For this report I calculated the density of states near the Fermi level and Fermi velocity of 10 crystals of two elements, using LDA in CP2K, and the results are gathered in the table below. All structures had first been relaxed with PBEsol, and these relaxed structures were then used for the calculations. The column for mean atomic mass follows from the formula alone and did not need any calculation.

```
crystal   structure  DOS within 0.2 eV of the Fermi level (states/eV per atom)  mean Fermi velocity (×10⁵ m/s)  mean atomic mass (u)
NiBi      NiAs type                                                       0.65                             5.8                   134
Ag3Sn         Fm-3m                                                       0.22                            11.6                   111
Ge3Sn         Fm-3m                                                       0.52                            12.3                    84
TiGa3        I4/mmm                                                       0.36                             5.5                    64
MnGa         P4/mmm                                                       0.47                             5.2                    62
Mn3Ge    Cu3Au type                                                       1.15                             1.9                    59
FeCo         P2_1/m                                                       0.90                             3.2                    57
MnCo        WC type                                                       1.29                             3.2                    57
AlGa           C2/m                                                       0.38                            12.9                    48
AlNi      CsCl type                                                       0.41                             7.0                    43
```

In most cases a higher density of states near the Fermi level goes with a lower Fermi velocity. One exception concerns Ge3Sn and TiGa3. The density of states near the Fermi level is higher for Ge3Sn (0.52 states/eV per atom) than for TiGa3 (0.36 states/eV per atom), while the Fermi velocity of Ge3Sn, at 12.3 ×10⁵ m/s, is higher than that of TiGa3, at 5.5 ×10⁵ m/s. Of the crystals in the table, MnCo has the highest density of states near the Fermi level (1.29 states/eV per atom) and Ag3Sn has the lowest density of states near the Fermi level (0.22 states/eV per atom).